# Crystals that contain cadmium compared by minimum direct gap, density and mean nearest-neighbour distance

This table brings together 6 crystals that contain cadmium and their minimum direct gap, density and mean nearest-neighbour distance. The numbers come from PBE+D3 calculations run in Quantum ESPRESSO 7.5. Keep in mind that the mean atomic mass column is taken from the formula, not from the calculations.

| crystal | structure | minimum direct gap (eV) | density (g/cm³) | mean nearest-neighbour distance (Å) | mean atomic mass (u) |
|---|---|---|---|---|---|
| ZnCd2Se3 | P3m1 | 0.60 | 5.50 | 2.5490 | 88 |
| ZnCd2Te3 | P3m1 | 0.68 | 5.69 | 2.7397 | 112 |
| CaCd2P2 | P-3m1 | 0.93 | 4.95 | 2.6809 | 65 |
| ZnCd2S3 | P3m1 | 1.21 | 4.60 | 2.4331 | 64 |
| MgZnCdS3 | P3m1 | 1.76 | 3.69 | 2.4064 | 50 |
| Zn3CdS4 | P-43m | 1.80 | 4.37 | 2.3630 | 55 |

On the whole, crystals with a larger mean nearest-neighbour distance also have a higher density, though not every pair follows this. Not all crystals follow this pattern. The mean nearest-neighbour distance is larger for CaCd2P2 (2.6809 Å) than for ZnCd2Se3 (2.5490 Å), whereas the density of CaCd2P2 (4.95 g/cm³) is lower than that of ZnCd2Se3 (5.50 g/cm³). The mean nearest-neighbour distance ranges from 2.3630 Å for Zn3CdS4 up to 2.7397 Å for ZnCd2Te3.